Summary of density of states near the Fermi level, surface energy and work function for films with (110) faces

The following table summarises density of states near the Fermi level, surface energy and work function for 11 films with (110) faces. The values were computed in CP2K 2026.2 at the PBE level.

| crystal | crystal structure | film | DOS within 0.2 eV of the Fermi level (states/eV per atom) | surface energy (J/m²) | work function (eV) |
|---|---|---|---|---|---|
| TiTaSi4(110) | F222 | 4.2 Å | 0.69 | 1.99 | 4.163 |
| Ti2Cd(110) | I4/mmm | 10.1 Å | 1.48 | 1.64 | 3.845 |
| ZrTiSi4(110) | F222 | 6.4 Å | 0.51 | 1.98 | 4.050 |
| LiAl(110) | Fd-3m | 9.0 Å | 0.31 | 0.78 | 4.278 |
| ZrTiN2(110) | P4/mmm | 8.9 Å | 0.49 | 1.26 | 2.337 |
| ZrHfZn2(110) | P4mm | 4.3 Å | 1.22 | 1.42 | 3.782 |
| Ti3Pd5(110) | P4/mmm | 7.0 Å | 0.86 | 1.49 | 4.292 |
| Mg2ZnAg(110) | Heusler | 14.1 Å | 0.32 | 0.72 | 4.200 |
| Al2CoNi(110) | P4/mmm | 6.1 Å | 0.58 | 1.85 | 4.702 |
| TiV2W(110) | Heusler | 4.3 Å | 1.74 | 2.35 | 4.379 |
| Li9Al4(110) | P-1 | 8.7 Å | 0.41 | 0.95 | 3.675 |

A general tendency is seen: as the surface energy becomes higher, the density of states near the Fermi level mostly becomes higher too. The tendency does not hold for ZrTiSi4(110) compared with ZrHfZn2(110). With surface energy values of 1.98 J/m² and 1.42 J/m², their densities of states near the Fermi level are 0.51 states/eV per atom and 1.22 states/eV per atom, so the density of states near the Fermi level of ZrTiSi4(110) is lower. Likewise, the tendency is not followed by TiTaSi4(110) and Ti2Cd(110). A higher surface energy is found for TiTaSi4(110) than for Ti2Cd(110) (1.99 J/m² and 1.64 J/m², respectively), while the density of states near the Fermi level of TiTaSi4(110), at 0.69 states/eV per atom, is lower than that of Ti2Cd(110), at 1.48 states/eV per atom.